This table collects calculated maximum atomic spin moment and gap between filled and empty levels for 10 point defects in crystals that contain tantalum, obtained with HSE06@PBE as implemented in GPAW 26.7.0. Geometries come from an earlier relaxation with PBE.

| crystal | crystal structure | defect | max. spin moment of an atom (μB) | gap between filled and empty levels (eV) |
|---|---|---|---|---|
| LiTaNbAgO6 | C2 | Nb interstitial, cell of 31 atoms | 0.4 | 0.8 |
| Ba2LaTaO6 | R-3 | 16.7% N | 0.3 | 1.3 |
| YTaO4 | P2/c | H interstitial, cell of 25 atoms | 0.4 | 1.3 |
| Na2TaNbO6 | R3 | Ta interstitial, cell of 41 atoms | 0.5 | 1.5 |
| Ta2O5 | Cmmm | 10% P | 0.3 | 1.8 |
| K2TaNbO6 | P4/mmm | Ru-doped, cell of 40 atoms | 1.8 | 2.0 |
| Y2TaNbO8 | C2 | 6.25% N | 0.2 | 2.0 |
| TaNbAl2N4O2 | P1 | 25% C | 0.2 | 2.1 |
| Ta3SbO10 | Pm | 5% N | 0.3 | 2.2 |
| LuTaSi2O8 | I-4 | Si vacancy (site 1 of 2), cell of 23 atoms | 0.4 | 2.4 |

Sorting the entries by gap between filled and empty levels gives no recognizable pattern in the maximum atomic spin moment. At 2.4 eV, the gap between filled and empty levels of the Si vacancy in LuTaSi2O8 is the largest in the table, while the Nb interstitial in LiTaNbAgO6 has the smallest, 0.8 eV.